I ran MACE-MPA-0 calculations in MACE for 8 crystals of four elements, and the table collects the resulting Young's modulus, elastic constant C12 and volume per atom.

```
crystal      structure  Young's modulus (GPa)  C12 (GPa)  volume per atom (Å³)
Cs2INO8          I-4m2                     13        6.6                  22.7
Li2CdSiS4          I-4                     48       25.8                  21.2
Al3Ga4InSb8       P3m1                     63       37.2                  30.5
LuInCu2O4        P-3m1                     97       67.4                  14.6
Sc2BiBrO4       P4/mmm                     71       83.7                  18.6
Ba2TiSnO6        Fm-3m                    229       88.1                  13.8
CrAlMoC         P6_3mc                    250      109.2                  12.2
Zr4HfCN4          R-3m                    374      159.5                  12.3
```

The volumes per atom range from 12.2 Å³ for CrAlMoC up to 30.5 Å³ for Al3Ga4InSb8. As a rule of thumb, the Young's modulus and the volume per atom pull in opposite directions here: where the Young's modulus is higher, the volume per atom tends to be smaller. The rule does not hold for Al3Ga4InSb8 compared with Cs2INO8. Its Young's modulus is higher (63 GPa versus 13 GPa), but its volume per atom is larger (30.5 Å³ versus 22.7 Å³).